## Calculated band gap, effective hole mass and density for crystals of space group Cmc2_1

For 13 crystals of space group Cmc2_1, we calculated the band gap, effective hole mass and density with r2SCAN in the unnamed plane-wave code, and the results are gathered in the table below. Unlike the other columns, the mean atomic mass needs no calculation of the crystal. The formula fixes it.

```
crystal,band gap (eV),hole mass (mₑ),mean atomic mass (u),density (g/cm³)
CdHg2S3,0.429,0.161,101.63,6.533
In3As2P,0.449,0.095,87.55,5.280
Ag2SiTe3,0.818,0.520,104.44,5.687
Ag2SiSe3,0.960,0.751,80.12,5.378
Ge2As2O,1.064,0.567,62.22,4.768
Sc3BN4,1.147,1.110,25.21,3.645
Ba2MgAs2,1.213,0.459,89.76,4.550
Sr2MgSb2,1.265,0.344,88.61,4.290
Sr2YInTe5,1.268,0.469,113.00,5.397
Al3As2P,2.177,0.374,43.63,3.282
Ge2N2O,3.394,1.485,37.85,4.554
Si2N2O,5.611,2.436,20.04,2.804
Li2SiO3,6.066,2.399,14.99,2.553
```

- The effective hole mass ranges from 0.095 mₑ for In3As2P up to 2.436 mₑ for Si2N2O.
- Crystals with a higher mean atomic mass mostly have a smaller effective hole mass, although this is a tendency rather than a strict rule.
- An exception appears with Sr2YInTe5 and In3As2P. The effective hole mass of Sr2YInTe5 is larger (0.469 mₑ, against 0.095 mₑ for In3As2P), even though Sr2YInTe5 has the higher mean atomic mass (113.00 u, against 87.55 u).
- The mean effective hole mass is 1.722 mₑ among the 4 crystals that contain oxygen and 0.476 mₑ among the rest.